**Birefringence and refractive index in crystals of two elements**

I calculated the birefringence and refractive index of 6 crystals of two elements with r2SCAN+D3(BJ)-ATM in the unnamed plane-wave code, and the table below lists the results. I used structures relaxed with r2SCAN as input for these calculations.

```
crystal    structure  birefringence, extraordinary less ordinary index  long-wavelength refractive index
MgF2          rutile                                              0.01                             1.397
SiO2          rutile                                              0.05                             1.804
HfO2          rutile                                              0.12                             2.092
La2O3          P-3m1                                             -0.03                             2.109
BeTe     zinc blende                                              0.00                             2.623
Al4C3           R-3m                                              0.20                             2.690
```

In this set the refractive index is lowest for MgF2 (1.397) and highest for Al4C3 (2.690). I see no clear relation between the birefringence and the refractive index in this table.